The table lists gap between filled and empty levels and outward shift of the neighbours for 17 point defects in crystals that contain magnesium, calculated with PBEsol in VASP.

```
crystal      crystal structure                                                                  defect  gap between filled and empty levels (eV)  mean outward shift of neighbours (Å)
MgTa2O6               P4_2/mnm                               O vacancy (site 2 of 2), cell of 35 atoms                                      0.65                                -0.005
MgCd3Te2Se2                 Pm                             Se vacancy (next to 4 Cd), cell of 31 atoms                                      1.12                                -0.081
Mg3ZnO4                     Pm                               O vacancy (site 2 of 4), cell of 31 atoms                                      2.24                                -0.051
MgSiN2                  Pna2_1                                     Si-on-Mg antisite, cell of 32 atoms                                      2.06                                 0.088
MgMoH2O5                   P-1                                            Mg vacancy, cell of 35 atoms                                      3.06                                 0.001
MgZn2S3                    R3m                     S vacancy (next to 1 Mg and 3 Zn), cell of 23 atoms                                      1.29                                -0.150
MgHgTeSe                   R3m                                     Mg-on-Te antisite, cell of 28 atoms                                      0.00                                -0.148
Mg4ZnO5                   R-3m                                     Mg-on-Zn antisite, cell of 40 atoms                                      3.57                                -0.023
LiMgVO4                   Cmcm                                      Mg-on-V antisite, cell of 28 atoms                                      0.00                                 0.209
MgMnO2                  P2_1/m                       Mn-on-Mg antisite (site 2 of 2), cell of 32 atoms                                      0.64                                 0.053
MgScGaO4                  Imma                                            Ga vacancy, cell of 27 atoms                                      0.00                                 0.284
Mg2GeSnO6                   R3                                     Sn-on-Ge antisite, cell of 40 atoms                                      3.15                                 0.124
Mg3P2                    P-3m1                              Mg vacancy (4-fold site), cell of 29 atoms                                      0.00                                 0.092
MgZnCd2O4                   Pm                              Cd vacancy (site 2 of 2), cell of 31 atoms                                      0.00                                 0.204
Na2MgSn               P6_3/mmc  Na vacancy, +1.5% biaxial strain in the (0001) plane, cell of 31 atoms                                      0.00                                -0.155
MgSn2Br6                 P-31m                                     Mg-on-Sn antisite, cell of 27 atoms                                      1.83                                -0.249
Mg2TiGeO6                   R3                       Ge-on-Mg antisite (site 2 of 2), cell of 40 atoms                                      1.26                                 0.083
```

Sorting by gap between filled and empty levels gives no clear trend in outward shift of the neighbours. Outward shift of the neighbours spans from -0.249 Å for the Mg-on-Sn antisite in MgSn2Br6 to 0.284 Å for the Ga vacancy in MgScGaO4. Mean outward shift of the neighbours: 0.088 Å for the 10 crystals that contain oxygen, -0.086 Å for the others.